# On the density of states near the Fermi level and Fermi velocity of crystals of space group P4/mmm

Calculations with PBE in Quantum ESPRESSO 7.5 yield the density of states near the Fermi level and Fermi velocity for 14 crystals of space group P4/mmm. These values make up the table. A separate relaxation with PBEsol supplied the crystal structures. The formula alone fixes the mean atomic mass listed in the table.

```
crystal  DOS within 0.2 eV of the Fermi level (states/eV per atom)  mean atomic mass (u)  mean Fermi velocity (×10⁵ m/s)
PdPt                                                          1.76                 150.8                           3.451
Ti2ZnPd                                                       1.05                  66.9                           2.723
TiZn2Pd                                                       0.81                  71.3                           3.465
Ti2RuMo                                                       0.74                  73.2                           5.229
CoIrSi2                                                       0.70                  76.8                           3.504
Sc2ZnPb                                                       0.64                  90.6                           3.121
CoNiSi2                                                       0.53                  43.4                           4.030
Al2CoRu                                                       0.53                  53.5                           4.150
HgCdTe2                                                       0.45                 142.1                           7.133
Al2RhRu                                                       0.41                  64.5                           5.477
NaBi                                                          0.36                 116.0                          10.603
HfCrN2                                                        0.33                  64.6                           6.089
Al2Cu                                                         0.29                  39.2                          10.809
InAu                                                          0.26                 155.9                          13.275
```

The density of states near the Fermi level is highest for PdPt (1.76 states/eV per atom). It is lowest for InAu (0.26 states/eV per atom). Where the density of states near the Fermi level is higher, the Fermi velocity is usually lower. Compare TiZn2Pd with Sc2ZnPb. The density of states near the Fermi level is 0.81 states/eV per atom for TiZn2Pd and 0.64 states/eV per atom for Sc2ZnPb. The Fermi velocity, however, is 3.465 ×10⁵ m/s for TiZn2Pd and 3.121 ×10⁵ m/s for Sc2ZnPb, so it is higher for TiZn2Pd. Averaged over the 3 crystals that contain palladium, the density of states near the Fermi level is 1.21 states/eV per atom. For the remaining crystals the mean is 0.48 states/eV per atom.